Maximum atomic spin moments across crystals of space group F-43m

The numbers in this table are calculated, not measured: maximum atomic spin moments for 7 crystals of space group F-43m, from LDA runs in SIESTA 5.4.2. Structures come from an earlier relaxation with r2SCAN. Mean atomic mass comes straight from the formula, not from the calculations.

```
crystal      mean atomic mass (u)  max. spin moment of an atom (μB)
Ta4FeTe4Se4                123.53                             3.255
MnCoAuGe                    95.87                             3.598
MnCoPtGe                    95.40                             3.458
MnCoIrGe                    94.68                             3.207
MnCoRhGe                    72.35                             3.249
BaSrHfVO6                   55.04                             0.884
BaSrZrVO6                   46.31                             0.840
```

The maximum atomic spin moment runs from 0.840 μB for BaSrZrVO6 up to 3.598 μB for MnCoAuGe. Mean atomic mass and maximum atomic spin moment tend to go up together here: where the mean atomic mass is higher, the maximum atomic spin moment is mostly larger as well. Ta4FeTe4Se4 and MnCoAuGe don't fit this. The mean atomic mass of Ta4FeTe4Se4 is higher (123.53 u vs. 95.87 u), but its maximum atomic spin moment of 3.255 μB is smaller than the 3.598 μB of MnCoAuGe. If we group the 4 crystals that contain germanium on their own, their maximum atomic spin moment averages 3.378 μB. The others average 1.660 μB.